For 15 crystals of two elements, the mean nearest-neighbour distance and density were calculated at the PW91 level in SIESTA. The results are tabulated below. No calculation was needed for the mean atomic mass, which followed from the formula.

```
crystal    structure  mean atomic mass (u)  mean nearest-neighbour distance (Å)  density (g/cm³)
YRh        CsCl type                    96                               2.9686            7.908
W3Mo            Immm                   162                               2.7538           16.673
Ti4O5           I4/m                    30                               2.0448            4.913
CO2               C2                    15                               1.4019            2.605
LiTi          P4/nmm                    27                               2.7955            2.485
YZn        CsCl type                    77                               3.0794            5.699
TiO          WC type                    32                               2.1604            5.414
SrIr2    cubic Laves                   157                               2.9010           13.426
SiGe           P-3m1                    50                               2.4326            3.734
VN           WC type                    32                               2.0682            6.216
CO2           P6_422                    15                               1.4067            2.927
Al3Pt2         P-3m1                    94                               2.5415            9.501
MgO            Pm-3n                    20                               2.0043            2.204
TaMo5           P2/m                   110                               2.7320           11.275
ReB2        P6_3/mmc                    69                               1.9704           12.474
```

The upper end of the mean nearest-neighbour distance range was 3.0794 Å, for YZn. The lower end was 1.4019 Å, for CO2 (C2). In most cases, the crystals with the larger mean nearest-neighbour distance also showed the higher mean atomic mass. LiTi and ReB2 went against this trend. LiTi had the larger mean nearest-neighbour distance of the two (2.7955 Å against 1.9704 Å), yet its mean atomic mass was lower: 27 u against 69 u. The mean nearest-neighbour distance of W3Mo (2.7538 Å) was close to that of LiTi (2.7955 Å), while the mean atomic mass differed markedly, at 162 u and 27 u.